For 9 crystals that contain gallium we have calculated the Young's modulus and formation energy with MACE-MPA-0+D3(BJ), and the runs were done in MACE. The results are tabulated below. The mean atomic mass given in the table is simply taken from the formula of each crystal.

```
crystal,Young's modulus (GPa),formation energy (eV/atom),mean atomic mass (u)
LuAl2GaO6 (Cm),184,-3.06,39.5
Ga3In9Te2Se9S (P31m),36,-0.48,93.4
Ga2TeSe (P3m1),46,-0.44,86.5
Al3Ga2As3P2 (R3m),100,-0.43,50.7
Ga3InTe2SeS (Cm),36,-0.42,86.3
AlGa2In5Te3Se5 (Pm),36,-0.42,94.9
Al2GaIn2P5 (Pm),104,-0.37,50.8
Ga2In3As3P2 (R3m),67,-0.21,77.1
Al2Ga2Sb3P (Pm),76,-0.16,73.7
```

Young's modulus and mean atomic mass broadly run against each other here: a higher Young's modulus usually comes with a lower mean atomic mass. Compare Ga2TeSe and Ga3InTe2SeS. Although Ga2TeSe has the higher Young's modulus (46 GPa, with 36 GPa for Ga3InTe2SeS), its mean atomic mass is higher, at 86.5 u against 86.3 u.